The table lists the mean nearest-neighbour distance, Young's modulus and elastic constant C11 of 13 crystals that contain tin, calculated at the PET-OMAD-S level with UPET.

| crystal | mean nearest-neighbour distance (Å) | Young's modulus (GPa) | C11 (GPa) |
|---|---|---|---|
| Sn2Pb2TeSe3 (P4/mmm) | 3.06 | 58 | 129 |
| Al3Sn (P6_3/mmc) | 2.91 | 23 | 76 |
| PbSnS2 (R-3m) | 2.89 | 67 | 88 |
| LiMgAgSn (F-43m) | 2.87 | 37 | 57 |
| RhSn2 (fluorite) | 2.73 | 86 | 151 |
| HfNi2Sn (Heusler) | 2.69 | 139 | 195 |
| SiSn (zinc blende) | 2.60 | 77 | 84 |
| Si3Ge3Sn2 (R3m) | 2.46 | 81 | 109 |
| Si2Ge3Sn (I-4m2) | 2.45 | 81 | 115 |
| Si4Ge5Sn (R3m) | 2.42 | 93 | 125 |
| Mg2GeSnP4 (I-4) | 2.41 | 70 | 88 |
| HgSnAsN (P3m1) | 2.26 | 71 | 115 |
| Li2WSnO6 (P4/m) | 2.00 | 206 | 215 |

Crystals with a higher Young's modulus tend to have a higher elastic constant C11. This tendency is not without exceptions. Although SiSn has the higher Young's modulus (77 GPa against 58 GPa for Sn2Pb2TeSe3), its elastic constant C11 of 84 GPa is lower than that of Sn2Pb2TeSe3, 129 GPa.